Table of Poisson's ratio and transverse speed of sound, crystals of two elements

The table lists 13 crystals of two elements with their Poisson's ratio and transverse speed of sound, calculated with PET-MAD-S 1.6+D3(BJ) in UPET.

```
crystal	structure	Poisson's ratio	transverse speed of sound (km/s)
HgTe	P3_221	0.253	1.23
HgTe	wurtzite	0.359	1.29
MgTe	wurtzite	0.345	1.80
SrTe	rock salt	0.240	2.18
ZnSe	R3m	0.300	2.33
MgTe	rock salt	0.219	2.58
ZnO	wurtzite	0.379	2.63
ZnS	P6_222	0.294	3.06
HfO2	Pa-3	0.313	3.27
SrO	rock salt	0.231	3.48
SnO2	Pa-3	0.280	3.95
GeC	wurtzite	0.180	4.99
TiO2	Pa-3	0.309	5.01
```

Of all entries, the Poisson's ratio is highest for ZnO, at 0.379, and lowest for GeC, at 0.180. No tendency linking the Poisson's ratio to the transverse speed of sound can be made out from these values. Similar transverse speed of sound, different Poisson's ratio: MgTe (rock salt) has 2.58 km/s and 0.219, ZnO has 2.63 km/s and 0.379.